### Results for crystals that contain manganese: density and maximum atomic spin moment

The density and maximum atomic spin moment in the following table are calculated values. They were obtained with r2SCAN in VASP for 6 crystals that contain manganese.

```
crystal             density (g/cm³)  max. spin moment of an atom (μB)
Mn4Fe8CoNi3 (I4mm)             7.79                              3.44
MnFe2Ni (P4mm)                 7.76                              3.51
Sr2Mn2O5 (Pbam)                5.31                              3.64
V2MnO4 (spinel)                4.83                              4.36
MnCdTe2 (Cm)                   5.25                              4.38
Li6MnCl8 (Fm-3m)               2.33                              4.51
```

- The highest density in the table belongs to Mn4Fe8CoNi3 and the lowest density to Li6MnCl8.
- Crystals with a larger maximum atomic spin moment tend to have a lower density.
- MnCdTe2 and V2MnO4 go against this tendency. The maximum atomic spin moment is 4.38 μB for MnCdTe2 and 4.36 μB for V2MnO4, so it is larger for MnCdTe2, but the density of MnCdTe2 is higher: 5.25 g/cm³ compared with 4.83 g/cm³.